**Results for films with (001) faces: density of states near the Fermi level and work function**

We calculate the density of states near the Fermi level and work function of 10 films with (001) faces with LDA, using SIESTA, and collect the values in the table below. We use crystal structures that were relaxed beforehand with PBE.

| crystal | crystal structure | film | DOS within 0.2 eV of the Fermi level (states/eV per atom) | work function (eV) |
|---|---|---|---|---|
| Zr2Si3Ge(001) | C2/m | 22.3 Å | 0.2 | 4.25 |
| ZrN(001) | rock salt | 11.5 Å | 0.3 | 2.57 |
| Al12Mo(001) | Im-3 | 11.4 Å | 0.4 | 4.00 |
| W2MoSi6(001) | Immm | 14.5 Å | 0.4 | 4.94 |
| NiPd2IrGe2(001) | P-4m2 | 12.9 Å | 0.5 | 4.87 |
| NiSi(001) | Pnma | 8.4 Å | 0.5 | 4.55 |
| Ni3Cu2Sn2(001) | C2/m | 9.7 Å | 0.7 | 4.29 |
| TiSe(001) | Pnma | 9.4 Å | 1.2 | 4.14 |
| Zr2Hf3(001) | C2/m | 14.5 Å | 1.3 | 3.32 |
| PtRu2(001) | Immm | 12.4 Å | 1.5 | 4.37 |

Across the table, the work function gives no clear indication of the density of states near the Fermi level. The density of states near the Fermi level ranges from 0.2 states/eV per atom for Zr2Si3Ge(001) to 1.5 states/eV per atom for PtRu2(001). Although Ni3Cu2Sn2(001) and PtRu2(001) share almost the same work function (4.29 eV and 4.37 eV), their density of states near the Fermi level is clearly different, 0.7 states/eV per atom and 1.5 states/eV per atom.